We calculated the maximum atomic spin moment, gap between filled and empty levels, change in volume per atom and distance to the site's neighbours of 6 point defects in crystals that contain oxygen with PBE as implemented in Quantum ESPRESSO 7.5, and the values are collected in the table.

| crystal | crystal structure | defect | max. spin moment of an atom (μB) | gap between filled and empty levels (eV) | change in volume (%) | mean distance to neighbours (Å) |
|---|---|---|---|---|---|---|
| Li2TaNbO6 | R3 | Sn-doped, cell of 40 atoms | 0.1 | 0.00 | 0.8 | 2.077 |
| NaAlO2 | R-3m | Pb-doped, +1.2% biaxial strain in the (0001) plane, cell of 28 atoms | 0.2 | 0.00 | 2.3 | 2.250 |
| LaY2ScO6 | R3 | Zr-doped, cell of 30 atoms | 0.2 | 0.40 | -1.4 | 2.178 |
| YTaO4 | P2/c | 6.25% N | 0.5 | 0.83 | 0.5 | 2.006 |
| La2O3 | P-3m1 | As-doped, cell of 30 atoms | 0.5 | 0.00 | 9.4 | 3.091 |
| ZrO2 | Ccce | 6.25% N, −3.6% biaxial strain in the (110) plane | 0.5 | 0.35 | 0.6 | 2.428 |

The gap between filled and empty levels tended to be smaller where the change in volume per atom was larger, with some exceptions. Compared with Zr-doped LaY2ScO6, YTaO4 with 6.25% N had a larger change in volume per atom (0.5 % against -1.4 %) but a larger gap between filled and empty levels (0.83 eV against 0.40 eV), contrary to the trend.